## Crystals that contain nitrogen, with calculated densities of states near the Fermi level

Calculations with PBEsol in GPAW gave the densities of states near the Fermi level shown here. The table contains 10 crystals that contain nitrogen. The mean atomic mass follows directly from the formula of each crystal.

| crystal | DOS within 0.2 eV of the Fermi level (states/eV per atom) | mean atomic mass (u) |
|---|---|---|
| Ti4AlCoN2 (P-6m2) | 0.720 | 38.17 |
| Al3WN4 (P-6m2) | 0.229 | 40.10 |
| ZrNi2GeN4 (Cm) | 0.361 | 42.16 |
| Zr4CN3 (C2/m) | 0.293 | 52.37 |
| Nb4Al2CN (P-3m1) | 0.398 | 56.45 |
| TiTaCN (Pmm2) | 0.805 | 63.71 |
| HfRu2N3 (P-3m1) | 0.608 | 70.44 |
| Hf2TiN3 (P-3m1) | 0.336 | 74.48 |
| HfTiN (Cmmm) | 0.459 | 80.12 |
| GaIn3Sb3N (Pmm2) | 0.230 | 99.18 |

The density of states near the Fermi level ranges from 0.229 states/eV per atom for Al3WN4 to 0.805 states/eV per atom for TiTaCN. These data show no clear dependence of the density of states near the Fermi level on the mean atomic mass. The 4 crystals that contain titanium have a mean density of states near the Fermi level of 0.580 states/eV per atom. The other crystals have a mean of 0.353 states/eV per atom.

Some crystals in this list exist only on paper. The calculations do not show whether they can be made.